### Crystals of two elements, calculated maximum zone-centre phonon frequency without LO shift, mean nearest-neighbour distance and formation energy

The table lists maximum zone-centre phonon frequency without LO shift, mean nearest-neighbour distance and formation energy for 13 crystals of two elements, calculated with MACE-MPA-0 in MACE 0.3.16. The mean atomic mass is derived from the formula rather than computed.

| crystal | max. phonon at Γ, no LO shift (cm⁻¹) | mean nearest-neighbour distance (Å) | formation energy (eV/atom) | mean atomic mass (u) |
|---|---|---|---|---|
| Al4Cu (C2/m) | 286.9 | 2.663 | -0.0291 | 34 |
| SnO2 (Pbcn) | 680.4 | 2.063 | -1.8096 | 50 |
| NiCu (R-3m) | 259.1 | 2.513 | 0.0162 | 61 |
| HfB2 (P6/mmm) | 720.0 | 2.053 | -1.0272 | 67 |
| CoRh (CsCl type) | 177.6 | 2.565 | 0.1767 | 81 |
| Cu5Ir (R-3m) | 243.0 | 2.422 | 0.3775 | 85 |
| W5N6 (P6_3/mcm) | 460.9 | 2.115 | -0.2681 | 91 |
| FePd3 (Pmmm) | 200.5 | 2.710 | -0.0821 | 94 |
| InAs (rock salt) | 94.0 | 2.860 | -0.0484 | 95 |
| CoRu7 (Im-3m) | 203.5 | 2.630 | 0.5712 | 96 |
| V2Te3 (R-3) | 182.8 | 2.750 | -0.3297 | 97 |
| Pd2Pt (I4/mmm) | 189.4 | 2.794 | -0.0208 | 136 |
| Cd2Bi (P6_3/mmc) | 100.5 | 3.146 | 0.0895 | 145 |

The mean nearest-neighbour distance is largest for Cd2Bi, at 3.146 Å, and smallest for HfB2, at 2.053 Å. Crystals with a larger mean nearest-neighbour distance mostly have a lower maximum zone-centre phonon frequency without LO shift. The trend does not hold for FePd3 and CoRh. With 2.710 Å against 2.565 Å, the mean nearest-neighbour distance of FePd3 is larger, while its maximum zone-centre phonon frequency without LO shift, 200.5 cm⁻¹ against 177.6 cm⁻¹, is higher.